## Calculated volume per atom and density of crystals of two elements

For this exercise, the volume per atom and density of 14 crystals of two elements were calculated with PBE0, using VASP, and collected in the table below. Unlike the other columns, the mean atomic mass was not calculated but taken from the chemical formula.

| crystal | volume per atom (Å³) | mean atomic mass (u) | density (g/cm³) |
|---|---|---|---|
| BAs (CsCl type) | 11.8 | 43 | 6.0 |
| PtSe (WC type) | 18.6 | 137 | 12.3 |
| PtSe (rock salt) | 17.9 | 137 | 12.7 |
| InPd (rock salt) | 19.8 | 111 | 9.3 |
| BN (zinc blende) | 5.8 | 12 | 3.5 |
| Mg2Sn (antifluorite) | 25.7 | 56 | 3.6 |
| MgS (zinc blende) | 22.6 | 28 | 2.1 |
| HgTe (zinc blende) | 35.5 | 164 | 7.7 |
| MgO (zinc blende) | 11.8 | 20 | 2.8 |
| BeTe (zinc blende) | 22.4 | 68 | 5.1 |
| AlRu (CsCl type) | 13.2 | 64 | 8.1 |
| InSb3 (Fm-3m) | 25.2 | 120 | 7.9 |
| MgSe (zinc blende) | 26.3 | 52 | 3.3 |
| GaF (zinc blende) | 22.7 | 44 | 3.2 |

At one end of the range stood PtSe (rock salt), with a density of 12.7 g/cm³, the highest density in the table. At the other end stood MgS, with 2.1 g/cm³. As a rule, though not without exceptions, the crystals with the higher mean atomic mass were also those with the higher density. This did not hold for HgTe and InPd. Although the mean atomic mass was higher for HgTe (164 u) than for InPd (111 u), the density of HgTe (7.7 g/cm³) was lower than that of InPd (9.3 g/cm³). The crystal HgTe was the less dense of the two, although its atoms were heavier than those of InPd. The reason was that they took up more room: the volume per atom was 35.5 Å³ against 19.8 Å³. Since density is the mean atomic mass divided by the volume per atom, the extra volume more than offset the extra mass. The values MgO 2.8 g/cm³, MgS 2.1 g/cm³, MgSe 3.3 g/cm³ showed that the density did not simply rise or fall as one element was taken further down its group. Averaged over the 4 crystals that contain magnesium, the density was 3.0 g/cm³. The remaining crystals averaged 7.6 g/cm³.